## Calculated substitution energy and change in volume per atom for point defects in crystals that contain germanium

The table lists the substitution energy and change in volume per atom of 9 point defects in crystals that contain germanium, calculated with SevenNet-l3i5 in SevenNet 0.13.0.

```
crystal   crystal structure                      defect  substitution energy (eV)  change in volume (%)
Si7Ge3                 Imm2   C-doped, cell of 30 atoms                     1.111                -4.040
Ge3Sn                   R3m   B-doped, cell of 28 atoms                     0.946                -3.156
SiGe6Sn                P3m1   P-doped, cell of 32 atoms                     0.058                 0.059
HfGeO4               I4_1/a   N-doped, cell of 24 atoms                     4.788                 0.351
ZnGeO3                 Pnma  Ga-doped, cell of 40 atoms                    -0.240                 0.449
HfGe5N8                  Pm   C-doped, cell of 28 atoms                     2.262                 1.130
SiGe3O8                 R-3  Ga-doped, cell of 24 atoms                     0.499                 1.944
SiGe4Sn                P3m1  Bi-doped, cell of 24 atoms                     1.001                 3.139
Si3Ge3N8                P-6   S-doped, cell of 28 atoms                     2.758                 4.597
```

S-doped Si3Ge3N8 has the largest change in volume per atom (4.597 %), while C-doped Si7Ge3 has the smallest change in volume per atom (-4.040 %). No clear link between the substitution energy and the change in volume per atom appears in these data. All defects are neutral. Their energies refer to atoms exchanged with the pure elements.